**Crystals of two elements, computed elastic constant C13 and shear modulus**

For 13 crystals of two elements, elastic constant C13 and shear modulus were calculated with r2SCAN, using the unnamed code. The results are tabulated below.

| crystal | C13 (GPa) | shear modulus (GPa) |
|---|---|---|
| SiO2 (P4_12_12) | -9.11 | 42.46 |
| MgTe (R3m) | 25.04 | 13.39 |
| NaAu2 (P6/mmm) | 40.06 | 21.96 |
| In2S3 (R-3c) | 54.68 | 27.58 |
| MoO3 (P4/nmm) | 58.17 | 72.93 |
| AlCu (R-3m) | 67.32 | 49.66 |
| NbSi2 (P6_422) | 81.81 | 152.00 |
| TiB (I4_1/amd) | 91.82 | 202.03 |
| ZnO (P4_2/mnm) | 126.96 | 34.35 |
| NbO2 (I4_1/a) | 176.80 | 91.43 |
| CoMo2 (I4/mcm) | 190.02 | 119.64 |
| CuPt8 (I4/mmm) | 223.56 | 79.28 |
| WB (I4_1/amd) | 240.34 | 221.71 |

- The highest elastic constant C13 in the table belongs to WB (240.34 GPa), the lowest to SiO2 (-9.11 GPa).
- In most pairs of crystals, the one with the higher elastic constant C13 also has the higher shear modulus.
- CuPt8 and TiB go against this tendency. CuPt8 has the higher elastic constant C13 (223.56 GPa against 91.82 GPa), yet its shear modulus is lower: 79.28 GPa against 202.03 GPa.